# Ionisation energy, band gap and electron affinity of films with (010) faces

Here you will find 8 films with (010) faces, each with its ionisation energy, band gap and electron affinity as calculated in VASP at the HSE06 level. Each crystal structure had first been relaxed with r2SCAN, and these calculations build on that.

\begin{tabular}{lrrrrr}
\hline
crystal & crystal structure & film & ionisation energy (eV) & band gap (eV) & electron affinity (eV) \\
\hline
ScTaO4(010) & P-1 & 10.2 Å & 4.574 & 3.4 & 1.17 \\
YScInN3(010) & Imm2 & 9.4 Å & 4.368 & 2.3 & 2.02 \\
YCN(010) & C2/m & 9.3 Å & 3.260 & 1.1 & 2.14 \\
HfGeN2O(010) & Cc & 12.3 Å & 5.566 & 3.0 & 2.58 \\
Ca2Ge(010) & Pnma & 7.2 Å & 3.370 & 0.4 & 3.00 \\
MgZn2CdS4(010) & Cm & 7.8 Å & 6.912 & 3.6 & 3.27 \\
Si2GeN4(010) & P2\_1/m & 7.4 Å & 6.600 & 2.3 & 4.33 \\
NbVO5(010) & Cm & 5.6 Å & 7.583 & 3.1 & 4.46 \\
\hline
\end{tabular}

As a rule, the band gap and the ionisation energy go up together here, though not in every case. ScTaO4(010) does not fit this tendency. Its band gap is larger than that of Si2GeN4(010) (3.4 eV against 2.3 eV), yet its ionisation energy is lower (4.574 eV against 6.600 eV). Looking at the band gap, Ca2Ge(010) is at the low end of the table with 0.4 eV and MgZn2CdS4(010) at the high end with 3.6 eV.